Table of net spin moment per atom, degree of spin polarisation near the Fermi level and density of states near the Fermi level, calculated with PBEsol in SIESTA 5.4.2, covering 12 crystals that contain aluminium. Before these runs the structures were relaxed with a different method, PBE.

```
crystal	net moment per atom (μB)	degree of spin polarisation (%)	DOS within 0.2 eV of the Fermi level (states/eV per atom)
AlCoAg (P3m1)	0.37	51	0.8
Mn2AlP (P2_1)	0.52	19	0.6
TiAl2BiO6 (R32)	0.10	99	0.3
AlFe3 (Fm-3m)	1.54	50	0.9
MnAl2Co (P4/mmm)	0.40	66	0.7
Mn3AlC (Pm-3m)	0.79	41	0.8
AlFeNiRu (F-43m)	1.02	64	0.8
AlFe6AsN2 (I-42m)	0.45	12	0.6
AlFeNiPt (F-43m)	0.85	58	1.0
Mn2AlBi (Pmn2_1)	1.49	50	1.1
Mn4AlGaB4 (C2/m)	0.18	35	0.6
LaTiAl2O6 (P-3m1)	0.10	97	0.4
```

There is a general tendency here for a larger net spin moment per atom to go with a higher density of states near the Fermi level. The trend fails for Mn2AlP and AlCoAg. Although the net spin moment per atom of Mn2AlP is larger (0.52 μB, against 0.37 μB), its density of states near the Fermi level is lower, at 0.6 states/eV per atom against 0.8 states/eV per atom. Taking only the 4 crystals that contain iron gives a mean net spin moment per atom of 0.96 μB. All other entries give 0.49 μB.